## Point defects in crystals that contain oxygen compared by maximum gap near the Fermi level and maximum atomic spin moment

Below are maximum gap near the Fermi level and maximum atomic spin moment for 7 point defects in crystals that contain oxygen. All numbers come from HSE06 calculations run in the unnamed plane-wave code.

| crystal | crystal structure | defect | max. gap near the Fermi level (eV) | max. spin moment of an atom (μB) |
|---|---|---|---|---|
| BaWO4 | I4_1/a | Cs-doped, cell of 24 atoms | 5.396 | 0.3 |
| Mg2Al3GaO8 | Cm | Al vacancy (4-fold site), cell of 55 atoms | 4.255 | 0.7 |
| SrCaO4 | C2 | La-doped, cell of 54 atoms | 3.212 | 0.5 |
| ZrO2 | P2_1/c | Zn-doped, cell of 24 atoms | 3.192 | 0.8 |
| TiO2 | I4_1/amd | Zn-doped, cell of 30 atoms | 3.001 | 0.2 |
| ThZrTiO6 | Cm | Th vacancy, cell of 35 atoms | 2.125 | 0.7 |
| HfO2 | P2_1/c | Rh-doped, cell of 24 atoms | 2.005 | 0.5 |

Of all entries, Zn-doped ZrO2 has the largest maximum atomic spin moment (0.8 μB) and Zn-doped TiO2 the smallest (0.2 μB). Here the maximum atomic spin moment gives no useful hint about the maximum gap near the Fermi level.